# Calculated bulk modulus and density for crystals that contain silicon

The table below lists 8 crystals that contain silicon with their bulk modulus and density. All values were calculated with PET-OMat-S in UPET 0.3.1.

```
crystal         structure  bulk modulus (GPa)  density (g/cm³)
Si3Ge2Sn5             R3m               45.46              4.7
Li2La2Si2Sn        Cmc2_1               55.26              4.8
Si5SnC4                Cm              107.71              3.9
TiNiSi       half-Heusler              139.29              5.2
Ti2Ni2SiGe            R3m              149.65              5.9
ZrVSiC                R3m              152.12              5.4
MnSi                P2_13              154.98              6.0
NiIrSi4            P4/mmm              160.76              7.0
```

On the whole, a higher bulk modulus tends to come with a higher density. This does not hold for Si5SnC4 and Si3Ge2Sn5. The bulk modulus of Si5SnC4 is higher (107.71 GPa against 45.46 GPa), but its density of 3.9 g/cm³ is lower than the 4.7 g/cm³ of Si3Ge2Sn5.